Calculations with PBE+D3(BJ) in GPAW provide the mean nearest-neighbour distance and lattice parameter c of the 13 crystals of the NiAs type shown in the table below.

| crystal | mean nearest-neighbour distance (Å) | c (Å) |
|---|---|---|
| MoN | 2.16 | 5.6517 |
| GaS | 2.62 | 6.4509 |
| SiC | 2.02 | 4.7256 |
| CdS | 2.72 | 6.4022 |
| InS | 2.81 | 7.0238 |
| InBi | 3.13 | 7.9658 |
| ZnSe | 2.65 | 6.0869 |
| GaAs | 2.67 | 6.3948 |
| PtTe | 2.80 | 5.5791 |
| GaSe | 2.74 | 6.6855 |
| CuSe | 2.56 | 5.2272 |
| CdTe | 3.02 | 7.0657 |
| InTe | 3.10 | 7.5812 |

The mean nearest-neighbour distance is largest for InBi, at 3.13 Å, and smallest for SiC, at 2.02 Å. The mean nearest-neighbour distance and the lattice parameter c rise together in most cases, though not in every pair of crystals. One departure concerns PtTe and GaS. With a mean nearest-neighbour distance of 2.80 Å, PtTe exceeds GaS (2.62 Å), while its lattice parameter c, at 5.5791 Å, is smaller than that of GaS, at 6.4509 Å.